Below you find the Fermi velocity and minimum optical phonon frequency for 15 crystals that contain aluminium. The numbers are calculated values. We used PW91 in SIESTA. The mean atomic mass is listed for comparison. It is worked out from the formula alone.

<table>
<tr><th>crystal</th><th>structure</th><th>mean Fermi velocity (×10⁵ m/s)</th><th>mean atomic mass (u)</th><th>min. optical phonon at Γ (cm⁻¹)</th></tr>
<tr><td>AlInBi2</td><td>Amm2</td><td>9.201</td><td>140</td><td>24.2</td></tr>
<tr><td>Lu2MgAl</td><td>Heusler</td><td>4.064</td><td>100</td><td>103.3</td></tr>
<tr><td>LuZnAlPd</td><td>F-43m</td><td>6.349</td><td>93</td><td>103.5</td></tr>
<tr><td>TaAlWC</td><td>R3m</td><td>3.744</td><td>101</td><td>120.2</td></tr>
<tr><td>TiAl2Rh</td><td>P4/mmm</td><td>3.627</td><td>51</td><td>137.6</td></tr>
<tr><td>AlRu2Mo</td><td>Heusler</td><td>2.316</td><td>81</td><td>148.4</td></tr>
<tr><td>MgAlIr2</td><td>Heusler</td><td>9.520</td><td>109</td><td>148.4</td></tr>
<tr><td>Al2Pt</td><td>I4/mmm</td><td>9.868</td><td>83</td><td>159.0</td></tr>
<tr><td>TiAl2Cu</td><td>P4/mmm</td><td>4.548</td><td>41</td><td>173.8</td></tr>
<tr><td>HfAlC2</td><td>R-3m</td><td>4.585</td><td>57</td><td>174.2</td></tr>
<tr><td>AlCu</td><td>R-3m</td><td>9.796</td><td>45</td><td>174.7</td></tr>
<tr><td>MgAlRh2</td><td>Heusler</td><td>7.897</td><td>64</td><td>187.7</td></tr>
<tr><td>TiAl3</td><td>I4/mmm</td><td>4.561</td><td>32</td><td>192.3</td></tr>
<tr><td>Al2Ni</td><td>I4/mmm</td><td>8.203</td><td>38</td><td>200.6</td></tr>
<tr><td>MgSc2Al</td><td>Heusler</td><td>3.100</td><td>35</td><td>206.8</td></tr>
</table>

Compare the mean atomic mass with the minimum optical phonon frequency. On the whole, a higher mean atomic mass comes with a lower minimum optical phonon frequency. The tendency does not always hold. For MgAlIr2 the mean atomic mass is 109 u, for LuZnAlPd it is 93 u. The minimum optical phonon frequency of MgAlIr2 is 148.4 cm⁻¹, which is higher than the 103.5 cm⁻¹ of LuZnAlPd. Compare Al2Pt with TiAl2Rh as well. For Al2Pt, the mean atomic mass is higher: 83 u against 51 u. The minimum optical phonon frequency of Al2Pt is higher all the same, with 159.0 cm⁻¹ against 137.6 cm⁻¹.